## Crystals of 5 elements and their calculated formation energy and minimum optical phonon frequency

Here are 10 crystals of 5 elements with their formation energy and minimum optical phonon frequency. Every value comes from a MACE-MPA-0 calculation in MACE.

```
crystal,structure,formation energy (eV/atom),min. optical phonon at Γ (cm⁻¹)
YTaNbAlO8,P2,-3.1129,68.0
LaTiTaNbO8,P2,-3.0933,-54.6
BaSrScSbO6,R3,-2.8325,-32.4
Li4Zr2SiGeO10,P-4m2,-2.7039,-176.6
BaSrHfPbO6,Pmm2,-2.6608,-95.4
KLaHfPbO6,F-43m,-2.4750,-246.6
SrLi8CdB4O12,P2/m,-2.3969,56.5
KLaNbBiO6,F-43m,-2.3120,-264.6
Na2SnSbCO7,P2_1/m,-1.6740,-47.2
Tl2SnBiAsS6,P3,-0.3337,29.9
```

In this table, minimum optical phonon frequency and formation energy show no clear relation. The highest minimum optical phonon frequency belongs to YTaNbAlO8, at 68.0 cm⁻¹, and the lowest minimum optical phonon frequency to KLaNbBiO6, at −264.6 cm⁻¹. Negative values in the phonon column are how imaginary frequencies are listed. Any such value means the structure is unstable in this form.